**Calculated elastic constant C33 and isotopically pure lattice thermal conductivity at 300 K of crystals of four elements**

This table gives elastic constant C33 and isotopically pure lattice thermal conductivity at 300 K for 14 crystals of four elements. The values are not measured. They were calculated with PBEsol, using the unnamed plane-wave code. Calculations of this kind do not show whether all of these crystals can be made. Some of them exist only on paper.

| crystal | structure | C33 (GPa) | lattice thermal conductivity at 300 K, single isotopes (W/(m K)) |
|---|---|---|---|
| Zn3Hg3Se2S4 | P3m1 | 118.5 | 2 |
| AlGa5As2P4 | P3m1 | 171.9 | 24 |
| MgCd4Te3Se2 | R3m | 70.7 | 4 |
| AlGa2SbAs2 | P3m1 | 126.6 | 21 |
| MgZn3Te2Se2 | P3m1 | 101.1 | 7 |
| Al7Sb2As2P3 | R3m | 139.7 | 19 |
| In2CuAsTe2 | I-4m2 | 71.9 | 9 |
| Ga7Sb2As2P3 | R3m | 139.9 | 15 |
| Ba3HfSn2O9 | P-3m1 | 282.9 | 5 |
| MgAg2SnSe4 | I-42m | 63.8 | 1 |
| In7Sb2As4P | R3m | 96.2 | 8 |
| B7Sb2As2P3 | R3m | 339.7 | 173 |
| Al2In4As5P | P3m1 | 126.4 | 14 |
| Ga3SbAsP | P3m1 | 136.9 | 19 |

The highest isotopically pure lattice thermal conductivity at 300 K in the table belongs to B7Sb2As2P3 (173 W/(m K)), and the lowest to MgAg2SnSe4 (1 W/(m K)). Crystals with a higher isotopically pure lattice thermal conductivity at 300 K mostly have a higher elastic constant C33 as well. This is a tendency, not a strict rule. AlGa2SbAs2 and Ba3HfSn2O9 do not follow this tendency. AlGa2SbAs2 has the higher isotopically pure lattice thermal conductivity at 300 K (21 W/(m K) against 5 W/(m K)), but its elastic constant C33 is lower (126.6 GPa against 282.9 GPa). Likewise, In2CuAsTe2 does not follow the tendency when set against Zn3Hg3Se2S4. With 9 W/(m K), In2CuAsTe2 has the higher isotopically pure lattice thermal conductivity at 300 K, while Zn3Hg3Se2S4 has 2 W/(m K). The elastic constant C33 of In2CuAsTe2, however, is lower: 71.9 GPa, where Zn3Hg3Se2S4 has 118.5 GPa.